Calculated Poisson's ratio and density of states near the Fermi level of crystals that contain nickel

Here you find 10 crystals that contain nickel with their Poisson's ratio and density of states near the Fermi level, all calculated with HSE06 using the unnamed plane-wave code.

```
crystal	Poisson's ratio	DOS within 0.2 eV of the Fermi level (states/eV per atom)
NiPd2Sn (P4/mmm)	0.3252	0.31
Al4Ni3Ag (Cmmm)	0.3070	0.24
TiNi3 (Cu3Au type)	0.2951	0.26
InNiSn (half-Heusler)	0.2945	0.28
Al4CoNi2Rh (Pmmm)	0.2865	0.25
InNiSn (I4/mmm)	0.2817	0.27
Sr2NiCuSb2 (P-6m2)	0.2784	0.23
Al4CoNi2Ir (Pmmm)	0.2749	0.23
Sr2NiCuP2 (P-6m2)	0.2619	0.18
NbAl5Ni2 (I4/mmm)	0.2280	0.18
```

The highest Poisson's ratio in the table belongs to NiPd2Sn (0.3252), the lowest to NbAl5Ni2 (0.2280). Crystals with a higher density of states near the Fermi level mostly have a higher Poisson's ratio as well. Among the exceptions I count InNiSn (I4/mmm) and Al4Ni3Ag. Here the crystal with the higher density of states near the Fermi level, InNiSn (I4/mmm) (0.27 states/eV per atom against 0.24 states/eV per atom), has the lower Poisson's ratio (0.2817 against 0.3070). Averaged over the 3 crystals that contain tin, the Poisson's ratio is 0.3005, against 0.2760 for the rest.